Here we turn to 15 crystals that contain sulfur. Their formation energy and density, as listed in the table, come from calculations with rVV10 performed in the unnamed code. Strictly speaking, the mean atomic mass is not an outcome of the calculations but a consequence of the composition given by the formula.

```json
[
  {"crystal": "ZrHf3S8", "structure": "P-3m1", "formation energy (eV/atom)": -1.70, "mean atomic mass (u)": 73.60, "density (g/cm³)": 5.4},
  {"crystal": "TiTaMo2S8", "structure": "Pmm2", "formation energy (eV/atom)": -1.06, "mean atomic mass (u)": 56.43, "density (g/cm³)": 4.9},
  {"crystal": "Pb2SeS", "structure": "Pmn2_1", "formation energy (eV/atom)": -0.63, "mean atomic mass (u)": 131.36, "density (g/cm³)": 7.5},
  {"crystal": "CdSn5S6", "structure": "Pm", "formation energy (eV/atom)": -0.60, "mean atomic mass (u)": 74.86, "density (g/cm³)": 5.0},
  {"crystal": "Ga3GeSbS7", "structure": "P3m1", "formation energy (eV/atom)": -0.51, "mean atomic mass (u)": 52.33, "density (g/cm³)": 4.2},
  {"crystal": "W3SnSe4S4", "structure": "P-6m2", "formation energy (eV/atom)": -0.48, "mean atomic mass (u)": 92.86, "density (g/cm³)": 7.3},
  {"crystal": "VWTe2S2", "structure": "P3m1", "formation energy (eV/atom)": -0.48, "mean atomic mass (u)": 92.35, "density (g/cm³)": 6.9},
  {"crystal": "WSnS4", "structure": "P3m1", "formation energy (eV/atom)": -0.46, "mean atomic mass (u)": 71.80, "density (g/cm³)": 5.6},
  {"crystal": "GeSnBi2Sb2S8", "structure": "R3m", "formation energy (eV/atom)": -0.45, "mean atomic mass (u)": 79.24, "density (g/cm³)": 5.2},
  {"crystal": "VRe3Se2S6", "structure": "P3m1", "formation energy (eV/atom)": -0.44, "mean atomic mass (u)": 79.99, "density (g/cm³)": 7.0},
  {"crystal": "BeHgS2", "structure": "P-6m2", "formation energy (eV/atom)": -0.41, "mean atomic mass (u)": 68.43, "density (g/cm³)": 5.6},
  {"crystal": "AgPbSBr", "structure": "P4/nmm", "formation energy (eV/atom)": -0.26, "mean atomic mass (u)": 106.76, "density (g/cm³)": 5.1},
  {"crystal": "InCuS", "structure": "Pma2", "formation energy (eV/atom)": -0.19, "mean atomic mass (u)": 70.14, "density (g/cm³)": 4.8},
  {"crystal": "Re2WTe2Se2S2", "structure": "P3m1", "formation energy (eV/atom)": -0.16, "mean atomic mass (u)": 114.84, "density (g/cm³)": 8.7},
  {"crystal": "GeS", "structure": "zinc blende", "formation energy (eV/atom)": -0.12, "mean atomic mass (u)": 52.34, "density (g/cm³)": 3.0}
]
```

Of the crystals listed, Re2WTe2Se2S2 has the highest density, at 8.7 g/cm³, and GeS the lowest, at 3.0 g/cm³. Crystals with a higher density tend to have a higher mean atomic mass as well.

The tendency is not without exceptions. Thus BeHgS2 has a higher density than CdSn5S6 (5.6 g/cm³ against 5.0 g/cm³), yet its mean atomic mass is lower: 68.43 u compared with 74.86 u. Why CdSn5S6 is less dense than BeHgS2 despite its heavier atoms follows from the volumes per atom, 25.11 Å³ and 20.16 Å³. Density equals mean atomic mass over volume per atom, and the greater volume in CdSn5S6 outweighs the greater mass. The 4 crystals that contain selenium have a mean density of 7.6 g/cm³, compared with 5.1 g/cm³ for the rest.